# Electron affinity, minimum direct gap, ionisation energy and surface energy across a set of films with (010) faces that contain sulfur

The table lists 17 films with (010) faces that contain sulfur together with their electron affinity, minimum direct gap, ionisation energy and surface energy, as calculated with PBEsol in VASP.

| crystal | crystal structure | film | electron affinity (eV) | minimum direct gap (eV) | ionisation energy (eV) | surface energy (J/m²) |
|---|---|---|---|---|---|---|
| Zn3HgS4(010) | Cm | 5.8 Å | 3.92 | 2.1 | 6.058 | 0.40 |
| Zn5SeS4(010) | Cm | 3.8 Å | 3.25 | 2.8 | 6.011 | 0.40 |
| Cd3TeSeS(010) | Cm | 4.3 Å | 3.66 | 2.0 | 5.684 | 0.27 |
| AlGaS3(010) | C2/m | 3.6 Å | 4.17 | 1.5 | 5.662 | 0.33 |
| Sb4AsPS4(010) | Cm | 5.9 Å | 4.67 | 0.5 | 5.172 | 0.60 |
| NaBS2(010) | P2_1/c | 8.2 Å | 2.99 | 2.1 | 5.139 | 0.42 |
| Na2Zn2S3(010) | P2_1/c | 10.6 Å | 2.65 | 2.3 | 4.981 | 0.43 |
| CuAsS(010) | Pnma | 5.6 Å | 4.06 | 0.9 | 4.949 | 0.48 |
| BiSbTe2S(010) | Pm | 14.7 Å | 4.38 | 0.6 | 4.874 | 0.38 |
| Ge5Te3S2(010) | Cm | 8.0 Å | 4.10 | 0.8 | 4.805 | 0.31 |
| TlBS3(010) | P2_1/c | 5.9 Å | 2.68 | 2.4 | 4.760 | 0.08 |
| Ge4Te2SeS(010) | Cm | 8.0 Å | 4.12 | 0.7 | 4.705 | 0.28 |
| ZnAsS(010) | Pnma | 7.4 Å | 4.34 | 0.3 | 4.644 | 0.42 |
| GeSn4Te2S3(010) | R3m | 6.2 Å | 4.18 | 0.5 | 4.597 | 0.40 |
| BaSn2PbS4(010) | C2/m | 4.2 Å | 2.45 | 2.0 | 4.385 | 0.24 |
| Li3AuS2(010) | Ibam | 5.6 Å | 1.96 | 2.4 | 4.318 | 0.59 |
| GePbSeS(010) | Pmn2_1 | 11.5 Å | 2.98 | 0.8 | 3.595 | 0.15 |

The minimum direct gap ranges from 0.3 eV for ZnAsS(010) up to 2.8 eV for Zn5SeS4(010). Where the electron affinity is larger, the minimum direct gap is usually smaller.

A case that breaks the pattern is Zn5SeS4(010) next to BaSn2PbS4(010). Its electron affinity is larger, 3.25 eV compared with 2.45 eV, and still its minimum direct gap is larger, 2.8 eV compared with 2.0 eV. The electron affinity barely separates NaBS2(010) from GePbSeS(010), at 2.99 eV and 2.98 eV, while the minimum direct gap does, at 2.1 eV and 0.8 eV. Splitting the table, we find a mean minimum direct gap of 0.6 eV for the 3 crystals that contain arsenic and 1.6 eV for the others.